### Results for crystals of space group Amm2 that contain oxygen: band gaps

The table lists band gaps for 7 crystals of space group Amm2 that contain oxygen, calculated with HSE06 in the unnamed code. Before these runs, all structures were relaxed using PBEsol. Unlike the other columns, the mean atomic mass needs no calculation: the formula fixes it.

| crystal | band gap (eV) | mean atomic mass (u) |
|---|---|---|
| MoSiO5 | 0.00 | 29 |
| WSnO5 | 1.23 | 55 |
| Hf3Ge3N4O6 | 2.24 | 57 |
| ZrTiPb2O6 | 3.52 | 65 |
| SrTi2PbO6 | 3.52 | 49 |
| HfTiPb2O6 | 3.56 | 74 |
| ZrGePb2O6 | 3.63 | 67 |

In most cases a larger band gap comes with a higher mean atomic mass. Not every pair follows this. For SrTi2PbO6 the band gap is 3.52 eV, for Hf3Ge3N4O6 it is 2.24 eV, yet the mean atomic mass of SrTi2PbO6, at 49 u, is lower than the 57 u of Hf3Ge3N4O6. For SrTi2PbO6 and HfTiPb2O6 the band gap is close, 3.52 eV against 3.56 eV, while the mean atomic mass clearly differs, 49 u against 74 u.